Take 10 crystals that contain carbon. Their effective electron mass, formation energy and minimum direct gap, as listed below, were obtained from PBE calculations in VASP 6.6.1. The mean atomic mass is not a calculated result. It follows directly from the formula.

```
crystal,structure,electron mass (mₑ),mean atomic mass (u),formation energy (eV/atom),minimum direct gap (eV)
Si2GeC3,P6_3mc,0.44,27.5,-0.04,3.23
Si3Pb2C5,C2,0.31,55.9,0.49,2.01
NaAuC2N2,R-3,0.31,45.3,-0.10,1.81
MgCdC2S6,R-3,0.51,35.3,-0.16,1.38
VGaC2,R3m,0.58,36.2,0.36,1.36
Sc2CS,P3m1,1.22,33.5,-0.90,1.34
Si3Pb2C5,Cm,0.32,55.9,0.55,1.10
Ca4SeCI2,C2/m,0.53,63.1,-1.15,0.97
Zr3Si5C8,P3m1,0.88,31.9,-0.04,0.86
Si3GeC2,C222_1,0.24,30.2,0.17,0.33
```

Si2GeC3 has the largest minimum direct gap here, 3.23 eV. Si3GeC2 has the smallest, 0.33 eV. Put the minimum direct gap next to the effective electron mass. No clear pattern shows up in this set. The minimum direct gap of VGaC2 is 1.36 eV. That of Sc2CS is 1.34 eV, nearly the same. But their effective electron mass values, 0.58 mₑ and 1.22 mₑ, are clearly apart.